I calculated the maximum zone-centre phonon frequency without LO shift, density and mean nearest-neighbour distance of 8 crystals that contain fluorine with PBEsol, using Quantum ESPRESSO 7.5, and collected the results in the table below.

| crystal | max. phonon at Γ, no LO shift (cm⁻¹) | density (g/cm³) | mean nearest-neighbour distance (Å) |
|---|---|---|---|
| SrBrF (P6_3/mmc) | 291.4 | 4.65 | 2.688 |
| AgF (CsCl type) | 154.5 | 8.15 | 2.560 |
| Mg3NF3 (Pm-3m) | 578.3 | 3.19 | 2.109 |
| CsSbF6 (R-3) | 611.8 | 4.12 | 2.065 |
| MgCdNF (P3m1) | 561.2 | 4.61 | 2.046 |
| MgCoF4 (Cmmm) | 500.8 | 3.93 | 1.995 |
| NaIO2F2 (Cmcm) | 819.2 | 3.91 | 1.985 |
| NaNF6 (Fm-3m) | 697.4 | 2.12 | 1.654 |

In this table NaIO2F2 reaches the highest maximum zone-centre phonon frequency without LO shift, 819.2 cm⁻¹, while AgF has the lowest maximum zone-centre phonon frequency without LO shift, 154.5 cm⁻¹. As a rule, the maximum zone-centre phonon frequency without LO shift is lower where the density is higher, though not in every case. Against this tendency, the maximum zone-centre phonon frequency without LO shift of CsSbF6 (611.8 cm⁻¹) is higher than that of Mg3NF3 (578.3 cm⁻¹), although CsSbF6 has a higher density (4.12 g/cm³ against 3.19 g/cm³). For MgCoF4 I get a density of 3.93 g/cm³ and for NaIO2F2 one of 3.91 g/cm³, nearly the same. The maximum zone-centre phonon frequency without LO shift, however, is 500.8 cm⁻¹ for MgCoF4 and 819.2 cm⁻¹ for NaIO2F2.